Crystals that contain nickel: density and mean nearest-neighbour distance

This table collects calculated density and mean nearest-neighbour distance for 16 crystals that contain nickel, obtained with r2SCAN as implemented in the unnamed plane-wave code. No calculation is needed for the mean atomic mass, which is determined by the formula.

| crystal | structure | mean atomic mass (u) | density (g/cm³) | mean nearest-neighbour distance (Å) |
|---|---|---|---|---|
| NiS | rock salt | 45.4 | 5.78 | 2.35 |
| Ti2NiSi2Ge | C2 | 47.2 | 5.54 | 2.56 |
| NiN | zinc blende | 36.4 | 6.16 | 1.85 |
| NbNi3 | P6_3/mmc | 67.2 | 9.28 | 2.50 |
| Al3NiRhRu | P4mm | 57.3 | 7.44 | 2.53 |
| Na2NiO2 | Immm | 27.3 | 3.74 | 2.05 |
| Al4CoNi | P4/mmm | 37.6 | 4.20 | 2.43 |
| LiLa2NiSb4 | P-4m2 | 103.8 | 6.87 | 2.92 |
| NiRhPb4 | I422 | 165.1 | 12.54 | 2.89 |
| ZrNi2Sb | P6_3/mmc | 82.6 | 8.68 | 2.60 |
| Cd3Ni2Pt2Sn3 | Pm | 120.1 | 10.55 | 2.64 |
| FeNi2Pt | P4/mmm | 92.1 | 12.47 | 2.59 |
| NiIr11 | P-6m2 | 181.1 | 21.47 | 2.68 |
| Nb3Ni | Pm-3n | 84.4 | 8.60 | 2.61 |
| HfNiSi2Ge2 | C2 | 73.1 | 7.84 | 2.57 |
| Ni2PdPtSi4 | Pm | 66.4 | 8.19 | 2.33 |

At 2.92 Å, the mean nearest-neighbour distance of LiLa2NiSb4 is the largest in the table, while NiN has the smallest, 1.85 Å. There is a tendency for the mean nearest-neighbour distance to be larger where the mean atomic mass is higher. This does not hold for NbNi3 and Ti2NiSi2Ge. The mean atomic mass of NbNi3 is higher (67.2 u against 47.2 u), while its mean nearest-neighbour distance is smaller (2.50 Å against 2.56 Å).

A calculated result does not mean that a crystal can be made. Some entries here exist only on paper.